### Band gap, density and lattice parameter a of crystals of space group I4/mcm

This exercise uses 9 crystals of space group I4/mcm. Their band gap, density and lattice parameter a come from calculations with PBE+D3(BJ) in CP2K. Note the mean atomic mass column. It is taken from the formula, not from the calculations.

| crystal | band gap (eV) | density (g/cm³) | a (Å) | mean atomic mass (u) |
|---|---|---|---|---|
| RbPb2I5 | 1.9 | 6.05 | 9.01 | 141.8 |
| KInTe2 | 0.9 | 5.07 | 8.55 | 102.3 |
| Ba5Ge3H | 0.0 | 4.96 | 8.55 | 100.6 |
| AgAuF4 | 0.9 | 6.91 | 5.81 | 63.5 |
| CdGeS2 | 0.0 | 4.17 | 8.23 | 62.3 |
| KAuF4 | 2.3 | 4.83 | 6.13 | 52.0 |
| NaAuF4 | 2.0 | 5.67 | 5.74 | 49.3 |
| Ca5Ge3H | 0.0 | 3.25 | 7.71 | 46.6 |
| KHF2 | 7.0 | 2.35 | 5.68 | 19.5 |

RbPb2I5 has the largest lattice parameter a in the table, 9.01 Å. The smallest lattice parameter a belongs to KHF2, with 5.68 Å. The mean atomic mass and the lattice parameter a mostly rise together. A crystal with a higher mean atomic mass usually has a larger lattice parameter a. Not every pair follows the trend. Take AgAuF4 and Ca5Ge3H, with a mean atomic mass of 63.5 u and 46.6 u. The lattice parameter a values are 5.81 Å and 7.71 Å. So the lattice parameter a of AgAuF4 is smaller, against the trend. The mean lattice parameter a is 5.84 Å for the 4 crystals that contain fluorine. For the others it is 8.41 Å.